# Distance to the site's neighbours, change in volume per atom and maximum atomic spin moment in a set of tin-doped crystals

Here we look at 7 tin-doped crystals. Their distance to the site's neighbours, change in volume per atom and maximum atomic spin moment were calculated with PBE in VASP 6.6.1 and are given in the table.

```
crystal,crystal structure,defect,mean distance to neighbours (Å),change in volume (%),max. spin moment of an atom (μB)
Li2NbBiO6,R-3,"Sn-doped, cell of 40 atoms",2.10,-0.698,0.08
LiPF6,R-3,"Sn-doped, +3% biaxial strain in the (0001) plane, cell of 32 atoms",1.99,5.356,0.08
LuAlO3,R3m,"Sn-doped, cell of 35 atoms",2.26,0.137,0.32
YF3,ReO3 type,"Sn-doped, cell of 32 atoms",2.18,-0.265,0.42
TaCrO4,Cmmm,"Sn-doped, −3% biaxial strain in the (001) plane, cell of 24 atoms",2.06,0.279,2.61
CrAl3O6,R3,"Sn-doped, cell of 40 atoms",2.08,3.684,3.04
VFeO4,Cmcm,"Sn-doped, cell of 36 atoms",1.97,0.480,3.98
```

- Of the crystals in the table, Sn-doped LuAlO3 has the largest distance to the site's neighbours, at 2.26 Å, and Sn-doped VFeO4 has the smallest distance to the site's neighbours, at 1.97 Å.
- Crystals with a larger change in volume per atom mostly have a smaller distance to the site's neighbours.
- Sn-doped LuAlO3 and Sn-doped Li2NbBiO6 go against this. Although Sn-doped LuAlO3 has the larger change in volume per atom of the two, 0.137 % against −0.698 %, its distance to the site's neighbours is larger, 2.26 Å against 2.10 Å.